Point defects in crystals that contain molybdenum: substitution energy, distance to the site's neighbours and change in volume per atom

The table lists the substitution energy, distance to the site's neighbours and change in volume per atom of 11 point defects in crystals that contain molybdenum, calculated with PET-OMAD-S+D3(BJ) in UPET.

```
crystal    crystal structure                                                                defect  substitution energy (eV)  mean distance to neighbours (Å)  change in volume (%)
MoSeS                  P-6m2                                            Te-doped, cell of 24 atoms                     1.328                            2.676                 3.081
WMo3S8                  Pmm2                                             P-doped, cell of 24 atoms                     1.542                            2.431                -0.189
WMoSeS3                   Pm                                             P-doped, cell of 24 atoms                     0.923                            2.426                -0.930
WMoSe4                 P-6m2                                            As-doped, cell of 24 atoms                     1.063                            2.549                -0.423
CdMoTeO6             P-42_1m                                            Zn-doped, cell of 36 atoms                    -0.454                            2.003                -1.671
MoTeSe                 P-3m1                                            Bi-doped, cell of 24 atoms                     1.578                            2.807                 1.683
WMoTe2Se2               P3m1                                             I-doped, cell of 24 atoms                     0.979                            2.702                 1.877
W3MoS8                  Imm2                                             V-doped, cell of 24 atoms                    -0.414                            2.326                -0.900
Mo2SeS3                 P3m1                                            As-doped, cell of 24 atoms                     1.622                            2.540                 0.586
WMoS4                  P-6m2                                            Bi-doped, cell of 24 atoms                     6.273                            2.626                 4.982
Mo2TeSe3                P3m1  As-doped, −1.5% biaxial strain in the (0001) plane, cell of 54 atoms                     1.014                            2.558                -0.218
```

The distance to the site's neighbours ranges from 2.003 Å for Zn-doped CdMoTeO6 to 2.807 Å for Bi-doped MoTeSe. Crystals with a larger distance to the site's neighbours mostly have a larger change in volume per atom.

Bi-doped MoTeSe breaks this tendency: its distance to the site's neighbours is larger than that of Bi-doped WMoS4 (2.807 Å against 2.626 Å), yet its change in volume per atom is smaller (1.683 % against 4.982 %). Compare As-doped WMoSe4 with P-doped WMo3S8 as well. The distance to the site's neighbours of As-doped WMoSe4 is larger (2.549 Å versus 2.431 Å), while its change in volume per atom is smaller (-0.423 % versus -0.189 %), which is another exception. Those that contain selenium, 7 in all, average 2.608 Å in distance to the site's neighbours. The remaining crystals average 2.346 Å.

The defects are neutral, and their energies are for atoms exchanged with the pure elements.